**Phosphorus-doped crystals that contain nitrogen: gap between filled and empty levels and substitution energy**

Calculated gap between filled and empty levels and substitution energy are given for 8 phosphorus-doped crystals that contain nitrogen. The calculations used r2SCAN and were run in VASP.

```
crystal    crystal structure                     defect  gap between filled and empty levels (eV)  substitution energy (eV)
KCSN                    Pbcm  P-doped, cell of 32 atoms                                     3.072                       1.8
AlGa7N8                   Cm  P-doped, cell of 48 atoms                                     2.374                       2.5
ScAlGa4N6                 Cm  P-doped, cell of 36 atoms                                     2.239                       3.8
InAlN2                    Cm  P-doped, cell of 32 atoms                                     0.529                       2.3
GaInN2                    Cm  P-doped, cell of 36 atoms                                     0.495                       1.5
Zn3N2                   Ia-3  P-doped, cell of 40 atoms                                     0.179                       0.1
InN                 wurtzite  P-doped, cell of 48 atoms                                     0.000                       0.2
Al6C3N2                 R-3m  P-doped, cell of 44 atoms                                     0.000                       1.6
```

P-doped ScAlGa4N6 has the highest substitution energy in this set (3.8 eV). The lowest value is that of P-doped Zn3N2 (0.1 eV). Crystals with a higher substitution energy tend to have a larger gap between filled and empty levels as well, though not in every case. The tendency does not hold for P-doped ScAlGa4N6 compared with P-doped KCSN. With a higher substitution energy (3.8 eV, against 1.8 eV for P-doped KCSN), P-doped ScAlGa4N6 has a smaller gap between filled and empty levels, 2.239 eV against 3.072 eV. For the 4 crystals in the table that contain aluminium, the substitution energy averages 2.5 eV. The remaining crystals average 0.9 eV.

Energies are for neutral defects, with the pure elements as the source and sink of exchanged atoms.